### Calculated effective hole mass, minimum direct gap and mean nearest-neighbour distance of crystals of three elements

Calculated values of the effective hole mass, minimum direct gap and mean nearest-neighbour distance are given below for 15 crystals of three elements. They were obtained with r2SCAN, using GPAW.

```
crystal          structure  hole mass (mₑ)  minimum direct gap (eV)  mean nearest-neighbour distance (Å)
CuBiO2                Immm            1.37                     0.93                                1.917
In3As2P              I-4m2            0.07                     0.37                                2.605
Tl3AsS3                R3m            0.89                     1.37                                2.595
BaNaF3    cubic perovskite            2.14                     6.79                                2.284
ZrCoP         half-Heusler            1.18                     2.25                                2.458
Li2SiN2             I4/mmm            1.31                     2.04                                1.791
BeHgS2                 R3m            0.41                     1.23                                2.207
SnCN2                 R-3m            0.35                     1.70                                1.565
Ba3SeO2              P-3m1            0.79                     2.11                                2.909
TiSiO4              I4_1md            1.57                     2.08                                1.792
MgGeAs2              I-42d            0.19                     1.22                                2.483
Ga4InSb5               I-4            0.05                     0.37                                2.671
Tl3BiSe3               R3m            0.42                     1.21                                2.875
AlIn3N4                 Pc            0.37                     0.80                                2.018
CdCS3                 R-3c            0.92                     1.66                                1.906
```

The effective hole mass ranges from 0.05 mₑ for Ga4InSb5 to 2.14 mₑ for BaNaF3. The minimum direct gap and the effective hole mass are broadly related in the same sense, a larger minimum direct gap usually going with a larger effective hole mass. Comparison of SnCN2 with CuBiO2 shows a departure from this pattern. The minimum direct gap of SnCN2 is larger (1.70 eV compared with 0.93 eV), whereas its effective hole mass is smaller (0.35 mₑ compared with 1.37 mₑ).